Consider the 11 point defects in crystals that contain hafnium in the table below, whose maximum shift of a host atom, outward shift of the neighbours and defect formation energy have been obtained from PET-OMat-S calculations run in UPET.

```
crystal	crystal structure	defect	max. shift of a host atom (Å)	mean outward shift of neighbours (Å)	defect formation energy (eV)
ZrHfO4	Cmmm	Hf vacancy, cell of 23 atoms	0.63	0.26	16.99
ZrHfGe2O8	I-4	Ge vacancy (site 1 of 2), cell of 23 atoms	0.17	0.16	10.39
ZrHf4CN4	R3m	Hf vacancy (site 2 of 4), cell of 29 atoms	0.12	0.10	4.57
Hf5CN4	I4/m	N vacancy, cell of 29 atoms	0.06	0.05	3.48
Hf2SnC	P6_3/mmc	Sn vacancy, cell of 31 atoms	0.03	0.00	2.18
HfN	I4/mmm	Hf vacancy, −1% biaxial strain in the (001) plane, cell of 31 atoms	0.07	0.04	1.83
CaMg4Hf	P-6m2	Hf vacancy, cell of 35 atoms	0.31	0.08	0.36
Hf6O	P-31c	O vacancy, cell of 41 atoms	0.01	-0.01	-0.04
Zr2HfCN2	P3m1	Hf-on-Zr antisite (next to 3 C and 3 N), cell of 24 atoms	0.03	-0.02	-0.08
Hf2TiS6	–	Hf-on-Ti antisite, sheet, cell of 36 atoms	0.09	0.08	-0.94
Hf2CN	R-3m	N-on-C antisite, cell of 28 atoms	0.02	0.02	-1.45
```

The maximum shift of a host atom ranges from 0.01 Å for the O vacancy in Hf6O up to 0.63 Å for the Hf vacancy in ZrHfO4. If we order the crystals by outward shift of the neighbours, the maximum shift of a host atom mostly increases along the list, so a larger outward shift of the neighbours tends to come with a larger maximum shift of a host atom. One exception is the Hf vacancy in ZrHf4CN4 compared with the Hf vacancy in CaMg4Hf. Its outward shift of the neighbours of 0.10 Å exceeds the 0.08 Å of the Hf vacancy in CaMg4Hf, while its maximum shift of a host atom of 0.12 Å is smaller than the 0.31 Å of the Hf vacancy in CaMg4Hf. If we split the table, the 3 crystals that contain oxygen come to a mean maximum shift of a host atom of 0.27 Å, and the remaining ones to 0.09 Å. The defects are neutral, and their energies refer to atoms exchanged with the pure elements.